This entry gives minimum direct gap and electron affinity for 12 films that contain nitrogen. The values come from TPSS calculations in VASP. Relaxation of the structures was done earlier, with PBEsol.

| crystal | crystal structure | film | minimum direct gap (eV) | electron affinity (eV) |
|---|---|---|---|---|
| BN(11-20) | wurtzite | 12.7 Å | 4.43 | 2.5 |
| AlN(10-10) | wurtzite | 5.4 Å | 2.84 | 2.9 |
| MgSiN2(100) | Pna2_1 | 13.2 Å | 2.49 | 2.4 |
| AlBN2(010) | Pmc2_1 | 15.0 Å | 2.24 | 3.0 |
| Si3N4(0001) | P6_3/m | 7.3 Å | 2.06 | 3.7 |
| TiSiN2O(010) | Cc | 11.6 Å | 1.94 | 3.2 |
| ScAlGaN3(110) | I4mm | 8.6 Å | 1.68 | 2.4 |
| ScInN2(11-20) | P3m1 | 7.1 Å | 1.57 | 3.1 |
| Al2PN(11-20) | R3m | 6.9 Å | 1.56 | 3.7 |
| YN(110) | rock salt | 6.9 Å | 1.08 | 1.7 |
| Sc2AlN3(100) | Cmc2_1 | 16.0 Å | 1.03 | 1.6 |
| Ga2InN3(10-10) | – | 8 Å, In at the surface | 0.33 | 4.3 |

The largest electron affinity is that of Ga2InN3(10-10), at 4.3 eV. The smallest electron affinity is that of Sc2AlN3(100), at 1.6 eV. No clear trend connects electron affinity with minimum direct gap for these crystals.